The table lists volume per atom, formation energy, density and maximum zone-centre phonon frequency without LO shift for 12 crystals of space group Cmmm that contain fluorine, all calculated with SevenNet-0 in SevenNet.

```json
[
  {"crystal": "Cu2AgF4", "volume per atom (Å³)": 14.30, "formation energy (eV/atom)": -1.16, "density (g/cm³)": 5.2, "max. phonon at Γ, no LO shift (cm⁻¹)": 490.4},
  {"crystal": "Cs4HBr2F", "volume per atom (Å³)": 40.13, "formation energy (eV/atom)": -1.57, "density (g/cm³)": 3.7, "max. phonon at Γ, no LO shift (cm⁻¹)": 683.8},
  {"crystal": "Cs4HCl2F", "volume per atom (Å³)": 35.61, "formation energy (eV/atom)": -1.63, "density (g/cm³)": 3.6, "max. phonon at Γ, no LO shift (cm⁻¹)": 683.7},
  {"crystal": "Na2YTe2F", "volume per atom (Å³)": 29.32, "formation energy (eV/atom)": -1.68, "density (g/cm³)": 3.9, "max. phonon at Γ, no LO shift (cm⁻¹)": 162.1},
  {"crystal": "Na2PrTe2F", "volume per atom (Å³)": 31.96, "formation energy (eV/atom)": -1.68, "density (g/cm³)": 4.0, "max. phonon at Γ, no LO shift (cm⁻¹)": 165.1},
  {"crystal": "Na2YSe2F", "volume per atom (Å³)": 24.27, "formation energy (eV/atom)": -1.90, "density (g/cm³)": 3.6, "max. phonon at Γ, no LO shift (cm⁻¹)": 290.2},
  {"crystal": "InCuF4", "volume per atom (Å³)": 14.67, "formation energy (eV/atom)": -1.93, "density (g/cm³)": 4.8, "max. phonon at Γ, no LO shift (cm⁻¹)": 402.5},
  {"crystal": "Na2YS2F", "volume per atom (Å³)": 21.90, "formation energy (eV/atom)": -1.97, "density (g/cm³)": 2.8, "max. phonon at Γ, no LO shift (cm⁻¹)": 374.5},
  {"crystal": "Na2AgF4", "volume per atom (Å³)": 16.26, "formation energy (eV/atom)": -1.99, "density (g/cm³)": 3.4, "max. phonon at Γ, no LO shift (cm⁻¹)": 390.8},
  {"crystal": "K2AgF4", "volume per atom (Å³)": 19.43, "formation energy (eV/atom)": -2.01, "density (g/cm³)": 3.2, "max. phonon at Γ, no LO shift (cm⁻¹)": 356.1},
  {"crystal": "Li2AgF4", "volume per atom (Å³)": 12.89, "formation energy (eV/atom)": -2.10, "density (g/cm³)": 3.6, "max. phonon at Γ, no LO shift (cm⁻¹)": 399.5},
  {"crystal": "RbKAl2F8", "volume per atom (Å³)": 14.11, "formation energy (eV/atom)": -3.33, "density (g/cm³)": 3.2, "max. phonon at Γ, no LO shift (cm⁻¹)": 633.6}
]
```

Looking down the maximum zone-centre phonon frequency without LO shift column, the values run from 162.1 cm⁻¹ for Na2YTe2F to 683.8 cm⁻¹ for Cs4HBr2F. Across these crystals, maximum zone-centre phonon frequency without LO shift and formation energy do not follow each other in any evident way. Down one group of the periodic table: Na2YS2F 374.5 cm⁻¹, Na2YSe2F 290.2 cm⁻¹, Na2YTe2F 162.1 cm⁻¹. The maximum zone-centre phonon frequency without LO shift goes down with each step.